The table below lists the formation energy, density and mean nearest-neighbour distance of 15 crystals of space group Cm, calculated with PBE in GPAW 26.7.0. Note on the columns: the mean atomic mass is obtained from the formula, not from the calculations.

```
crystal	formation energy (eV/atom)	mean atomic mass (u)	density (g/cm³)	mean nearest-neighbour distance (Å)
Ti3VO8	-2.84	26.88	3.7	1.8461
Al2In2BP5	-0.29	44.93	3.6	2.2659
ZrHfTi2Si8	-0.58	49.18	5.3	2.5418
Mg3ZnCd2Se3S3	-0.99	58.02	3.8	2.4805
Be6Te5Se	-0.43	64.25	4.9	2.3660
Mn2PI	-0.20	66.94	5.1	2.4556
Ga3AlAs4	-0.37	66.98	4.7	2.4889
MnZnPI	-0.15	69.55	4.4	2.4270
Al2Ga2Sb3As	-0.22	79.20	4.6	2.5976
MgZnTe2	-0.66	86.22	4.5	2.7089
In5As4P	-0.25	90.48	5.2	2.6359
Na3Ag3Au2Se4	-0.40	91.87	5.7	2.6269
Al2In4Sb3As3	-0.20	91.94	5.0	2.6404
GeSnSb2Te5	-0.11	119.21	6.0	2.8979
Ge3Sn5Pb2	0.10	122.58	6.0	2.6958
```

In general, the higher the mean atomic mass, the higher the density, although the trend is not strict. Compare MgZnTe2 and ZrHfTi2Si8: the mean atomic mass is 86.22 u for MgZnTe2 and 49.18 u for ZrHfTi2Si8, so MgZnTe2 has the higher mean atomic mass. Its density, however, is lower: 4.5 g/cm³ against 5.3 g/cm³.

MgZnTe2 is less dense than ZrHfTi2Si8 even though its atoms are heavier. The reason is the volume per atom, 31.797 Å³ for MgZnTe2 and 15.530 Å³ for ZrHfTi2Si8. Since density is mass over volume per atom, the larger volume decides the comparison. The 3 crystals that contain zinc have a mean density of 4.2 g/cm³. The others have a mean of 5.0 g/cm³.